Results: band gap, volume per atom and formation energy for crystals that contain carbon

This table holds the band gap, volume per atom and formation energy of 6 crystals that contain carbon, calculated with r2SCAN+D3(BJ) in VASP.

```
crystal          band gap (eV)  volume per atom (Å³)  formation energy (eV/atom)
Si2GeC3 (P3m1)            1.62                 10.81                     −0.1332
AuC2N3 (Cmcm)             2.46                 13.61                      0.3594
Te2H3C4NO (P-1)           0.00                 14.34                     −0.0041
Sn2CS2 (I4/mmm)           0.00                 17.98                      0.4794
GeSn2C (P3m1)             0.00                 21.76                      0.6421
YCI (C2/m)                0.00                 24.54                     −1.2297
```

Sorting by band gap roughly reverses the order by volume per atom, since larger band gaps tend to come with smaller volumes per atom. I note AuC2N3 against Si2GeC3 as an exception: the band gap is 2.46 eV vs. 1.62 eV, so the band gap of AuC2N3 is larger, while its volume per atom, 13.61 Å³, is larger than the 10.81 Å³ I get for Si2GeC3.